The volume per atom and density of 11 crystals that contain arsenic in this table come from PBE calculations in VASP. Mean atomic masses come from the formulas, not from the calculations.

```
crystal,volume per atom (Å³),mean atomic mass (u),density (g/cm³)
NbBe3As (Pm-3m),14.4,39,4.5
Si5As3 (Cm),22.3,46,3.4
BeAs2 (cubic Laves),18.8,53,4.7
Al5GaAs6 (P1),23.6,55,3.8
Al5InAs6 (R3),24.4,58,4.0
CaGaAs (P-6m2),23.8,62,4.3
TiAs3 (Cu3Au type),18.2,68,6.2
SnAs2 (R3m),24.3,90,6.1
InAs (wurtzite),29.6,95,5.3
InAs (P6/mmm),23.2,95,6.8
Sb3As (P4/mmm),25.1,110,7.3
```

- Of all crystals here, InAs (wurtzite) has the largest volume per atom and NbBe3As the smallest.
- The mean atomic mass and the volume per atom tend to rise together: a higher mean atomic mass mostly comes with a larger volume per atom.
- An exception: InAs (P6/mmm) has a higher mean atomic mass than Al5InAs6 (95 u against 58 u), while its volume per atom is smaller (23.2 Å³ against 24.4 Å³).
- The tendency also fails for TiAs3 and Al5GaAs6. With 68 u against 55 u, TiAs3 has the higher mean atomic mass, while its volume per atom is smaller: 18.2 Å³ against 23.6 Å³.